Substitution energy and gap between filled and empty levels in point defects in crystals that contain zinc

This table holds substitution energy and gap between filled and empty levels of 11 point defects in crystals that contain zinc. Each value is an r2SCAN+D3(BJ) result from the unnamed code.

| crystal | crystal structure | defect | substitution energy (eV) | gap between filled and empty levels (eV) |
|---|---|---|---|---|
| Zn2In2S5 | R3m | Cd-doped, cell of 36 atoms | 0.38 | 0.42 |
| ZnSnAs2 | I-42d | Cd-doped, cell of 32 atoms | 0.37 | 0.33 |
| ZnGeAs2 | I-42d | Si-doped, cell of 40 atoms | -0.21 | 0.81 |
| ZnCu2SiS4 | Pmn2_1 | Cd-doped, cell of 32 atoms | 0.39 | 1.78 |
| ZnIn2S4 | P6_3mc | Ga-doped, cell of 42 atoms | 0.18 | 0.00 |
| Zn5HgSeS5 | P3m1 | P-doped, cell of 48 atoms | 2.60 | 0.00 |
| Cu2ZnSnSe4 | I-4 | Li-doped, cell of 32 atoms | -1.93 | 0.26 |
| ZnS | wurtzite | C-doped, cell of 48 atoms | 6.73 | 0.80 |
| Mg3Zn2O5 | R-3m | Bi-doped, cell of 70 atoms | 5.28 | 0.00 |
| ZnSnP2 | P-4m2 | Ge-doped, cell of 32 atoms | 1.43 | 0.00 |
| Zn2TeSe | P2 | Br-doped, cell of 24 atoms | 0.94 | 0.00 |

Si-doped ZnGeAs2 and C-doped ZnS have nearly the same gap between filled and empty levels, 0.81 eV and 0.80 eV. Their substitution energy differs clearly: -0.21 eV against 6.73 eV. No clear link between gap between filled and empty levels and substitution energy appears here.

Neutral defects only. Exchanged atoms come from or go to the pure elements.